Computed Debye temperature, Poisson's ratio and Young's modulus across crystals of space group Fm-3m

We report the Debye temperature, Poisson's ratio and Young's modulus of 10 crystals of space group Fm-3m, calculated at the SevenNet-l3i5 level with SevenNet 0.13.0. The formula alone determines the mean atomic mass listed in the table.

<table>
<tr><th>crystal</th><th>elastic Debye temperature (K)</th><th>Poisson's ratio</th><th>mean atomic mass (u)</th><th>Young's modulus (GPa)</th></tr>
<tr><td>Ba2NbRuO6</td><td>450.84</td><td>0.3113</td><td>56.5</td><td>187.4</td></tr>
<tr><td>LaYAl2O6</td><td>677.42</td><td>0.2502</td><td>37.8</td><td>299.0</td></tr>
<tr><td>HgGeH6</td><td>288.04</td><td>0.3318</td><td>34.9</td><td>50.8</td></tr>
<tr><td>Cs2ReCl6</td><td>98.43</td><td>0.3291</td><td>73.9</td><td>8.8</td></tr>
<tr><td>Ba2HfPbO6</td><td>399.01</td><td>0.2740</td><td>75.6</td><td>185.5</td></tr>
<tr><td>Ba2TiPbO6</td><td>445.62</td><td>0.2643</td><td>62.6</td><td>194.1</td></tr>
<tr><td>BaSrNb2O6</td><td>485.44</td><td>0.3086</td><td>50.7</td><td>194.1</td></tr>
<tr><td>Ba2ZrPbO6</td><td>415.89</td><td>0.2809</td><td>66.9</td><td>177.9</td></tr>
<tr><td>AlInFe6C2</td><td>460.13</td><td>0.3649</td><td>50.1</td><td>191.9</td></tr>
<tr><td>KNaZn2F6</td><td>411.90</td><td>0.3048</td><td>30.7</td><td>85.1</td></tr>
</table>

Crystals with a higher Debye temperature tend to have a higher Young's modulus as well. Compared with Ba2TiPbO6, AlInFe6C2 has a higher Debye temperature (460.13 K versus 445.62 K) and yet a lower Young's modulus (191.9 GPa versus 194.1 GPa). We find the lowest Young's modulus for Cs2ReCl6, 8.8 GPa, and the highest for LaYAl2O6, 299.0 GPa.